I calculated the minimum direct gaps of 11 crystals that contain yttrium with HSE06 in PySCF 2.15.1, and the table below lists the results. The crystal structures were relaxed beforehand with PBEsol, not with the method used here. The mean atomic mass is determined by the formula and is not a computed result. Whether all of these crystals can be made is not something these calculations show. Some of them have only been proposed on paper.

| crystal | minimum direct gap (eV) | mean atomic mass (u) |
|---|---|---|
| YAl2GaN4 (P-42m) | 3.792 | 33.58 |
| YScAlN3 (P3m1) | 2.531 | 33.81 |
| YAlN2 (P3m1) | 3.754 | 35.98 |
| YScGaN3 (P3m1) | 2.888 | 40.93 |
| Y3AlN4 (P-43m) | 1.721 | 43.72 |
| YCuO2 (P6_3/mmc) | 3.733 | 46.11 |
| YScInN3 (P3m1) | 3.118 | 48.45 |
| LaYO3 (P3m1) | 5.925 | 55.16 |
| YAgO2 (P6_3/mmc) | 4.057 | 57.19 |
| Y2TeSe2 (I-4m2) | 1.216 | 92.67 |
| YPtSb (half-Heusler) | 1.020 | 135.25 |

Of all entries, LaYO3 comes out with the largest minimum direct gap (5.925 eV), while YPtSb has the smallest (1.020 eV). As far as I can tell, the minimum direct gap and the mean atomic mass vary independently in this table. Mean minimum direct gap: 4.572 eV over the 3 crystals that contain oxygen, 2.505 eV over the rest.